### Crystals that contain magnesium and their density and volume per atom

Here we compare 14 crystals that contain magnesium. For each, the table gives the density and volume per atom. These were calculated with PET-OMat-S, using UPET.

```
crystal            density (g/cm³)  volume per atom (Å³)
MgBe2N2 (P-3m1)               3.02                   7.7
Mg3ZnO4 (C2/m)                4.29                   9.8
Mg2ZnO3 (I4/mmm)              4.56                   9.8
Mg3NiC4 (Immm)                3.46                  10.8
MgCd3O4 (Pm)                  5.61                  15.7
Mg6Zn2PN (P4/mmm)             2.71                  19.7
Mg2ZnAs2 (P3m1)               4.26                  20.6
MgZn3S4 (P-43m)               3.46                  20.9
Mg2CdSe3 (P-3m1)              5.03                  21.9
MgSc4CdS8 (F-43m)             3.05                  22.3
LaMgAlAu (F-43m)              6.94                  23.1
LaMgSi (I4_1md)               4.16                  25.4
YMg (P-6m2)                   3.30                  28.5
SrMg2BiSb (P3m1)              4.88                  31.8
```

The volume per atom does not follow the density in any clear way. Neither rises nor falls with the other. Density equals mean atomic mass over volume per atom. The units matter here. With u over Å³, we multiply by 1.6605 to obtain g/cm³. Of all crystals in the table, LaMgAlAu has the highest density, at 6.94 g/cm³. The lowest density belongs to Mg6Zn2PN, at 2.71 g/cm³.